# Computed band gaps of crystals that contain aluminium

For 11 crystals that contain aluminium, we calculated the band gaps with DD-RSH-CAM in the unnamed plane-wave code, and the results are collected below. For the structures, we used geometries relaxed with r2SCAN. Unlike the other columns, the mean atomic mass comes straight from the formula rather than from the calculations.

| crystal | structure | band gap (eV) | mean atomic mass (u) |
|---|---|---|---|
| Al2O3 | R-3c | 10.290 | 20 |
| AlN | wurtzite | 6.513 | 20 |
| CaAlNO | Pmc2_1 | 4.043 | 24 |
| GaAlN2 | Pmc2_1 | 5.095 | 31 |
| YAlO3 | R-3c | 8.300 | 33 |
| AlGa7N8 | P3m1 | 4.039 | 39 |
| Li2AlInSeS3 | P1 | 4.482 | 41 |
| AlCdNO | Pmc2_1 | 2.593 | 42 |
| AlIn3O6 | R3 | 4.647 | 47 |
| Al2TeSe4 | I4/m | 2.342 | 71 |
| AlAgSe2 | I-42d | 2.821 | 73 |

Broadly speaking, crystals whose band gap is larger mostly have a lower mean atomic mass. One exception is AlIn3O6 against AlGa7N8: AlIn3O6 has the larger band gap (4.647 eV against 4.039 eV), yet its mean atomic mass is higher, at 47 u compared with 39 u. Another counter-example: although YAlO3 has a larger band gap than CaAlNO (8.300 eV and 4.043 eV respectively), its mean atomic mass is higher, at 33 u compared with 24 u. Taking only the 3 crystals that contain selenium, the mean band gap is 3.215 eV. For the others it is 5.690 eV.